**Volume per atom and maximum zone-centre phonon frequency without LO shift of crystals that contain sulfur**

We calculated volume per atom and maximum zone-centre phonon frequency without LO shift for 8 crystals that contain sulfur with AM05, using VASP 6.6.1. The table gives the results.

| crystal | structure | volume per atom (Å³) | max. phonon at Γ, no LO shift (cm⁻¹) |
|---|---|---|---|
| NiS | NiAs type | 12.70 | 288.71 |
| HfSiS | P4/nmm | 16.07 | 383.98 |
| ZnS | wurtzite | 19.41 | 333.51 |
| GaTlSeS | R3m | 22.39 | 246.71 |
| Au2S | Pn-3m | 24.08 | 403.45 |
| InTlSeS | R3m | 25.18 | 222.76 |
| CdHgSeS | P3m1 | 27.15 | 244.85 |
| BaS2 | C2/c | 28.84 | 461.91 |

BaS2 has the largest volume per atom in the table, 28.84 Å³. The smallest volume per atom, 12.70 Å³, belongs to NiS. The maximum zone-centre phonon frequency without LO shift varies without clear regard to the volume per atom. The mean volume per atom is 24.91 Å³ for the 3 crystals that contain selenium and 20.22 Å³ for the remainder.